### Crystals of space group R-3m: band gaps

We calculated the band gaps of 9 crystals of space group R-3m with HSEsol, using the unnamed code, and the results are listed below. All structures used here were first relaxed with r2SCAN. Unlike the other columns, the mean atomic mass is taken from the formula and not from the calculations.

\begin{tabular}{lrr}
\hline
crystal & band gap (eV) & mean atomic mass (u) \\
\hline
Ta6V7 & 0.000 & 110.9 \\
Si3Ge2 & 1.043 & 45.9 \\
Ge2C3 & 1.112 & 36.3 \\
Cs2O & 1.875 & 93.9 \\
NaCrS2 & 2.273 & 34.8 \\
Zr4HfO10 & 4.958 & 46.9 \\
Ca3Ta2O8 & 5.558 & 46.9 \\
Sr3Ta2O8 & 5.606 & 57.9 \\
Ba3Ta2O8 & 5.923 & 69.4 \\
\hline
\end{tabular}

The band gap ranges from 0.000 eV for Ta6V7 up to 5.923 eV for Ba3Ta2O8. Sorting by band gap does not bring any clear order into mean atomic mass for this set. The mean band gap is 4.784 eV for the 5 crystals that contain oxygen and 1.107 eV for all others. In the series Ca3Ta2O8 5.558 eV, Sr3Ta2O8 5.606 eV, Ba3Ta2O8 5.923 eV, only one element changes, moving down a group, and the band gap increases every time.